Crystals of space group Fmmm: maximum lasting d-shell moment and maximum instantaneous d-shell moment

For 11 crystals of space group Fmmm, the maximum lasting d-shell moment and maximum instantaneous d-shell moment were calculated with PBEsol+DMFT in w2dynamics 1.1.5 on the bands of Quantum ESPRESSO 7.5. The values are given below. Relaxation of the structures had been done with r2SCAN in advance. DMFT describes the paramagnet at 600 K. Unlike the other columns, the mean atomic mass is fixed by the formula.

\begin{tabular}{lrrr}
\hline
crystal & mean atomic mass (u) & max. lasting moment of a d shell (μB) & max. instantaneous moment of a d shell (μB) \\
\hline
NiCu3O4 & 39.2 & 1.8 & 1.85 \\
Al2Ni3Pt3 & 101.9 & 0.3 & 1.03 \\
VW2Si6 & 65.2 & 0.2 & 1.80 \\
InRu2Pb3 & 156.4 & 0.2 & 1.48 \\
TaMoSi & 101.7 & 0.1 & 1.77 \\
ZrMoSi & 71.8 & 0.1 & 1.78 \\
HfMoSi & 100.8 & 0.1 & 1.78 \\
In3Ru2Pb & 125.6 & 0.1 & 1.46 \\
NbW2Si6 & 69.9 & 0.1 & 1.69 \\
TaNbSi & 100.6 & 0.1 & 1.73 \\
W2MoSi6 & 70.2 & 0.0 & 1.66 \\
\hline
\end{tabular}

Of all entries, the maximum instantaneous d-shell moment is largest for NiCu3O4, at 1.85 μB, and smallest for Al2Ni3Pt3, at 1.03 μB. A tendency is seen for the maximum instantaneous d-shell moment to be smaller in crystals whose mean atomic mass is higher.

HfMoSi and NbW2Si6 run against this. HfMoSi has the higher mean atomic mass (100.8 u against 69.9 u), but its maximum instantaneous d-shell moment, 1.78 μB, is larger than the 1.69 μB of NbW2Si6. TaMoSi and W2MoSi6 likewise depart from the tendency. The mean atomic mass of TaMoSi is higher (101.7 u against 70.2 u), but its maximum instantaneous d-shell moment, at 1.77 μB, is larger than the 1.66 μB of W2MoSi6. The 7 crystals that contain silicon have a mean maximum instantaneous d-shell moment of 1.74 μB, the others one of 1.46 μB.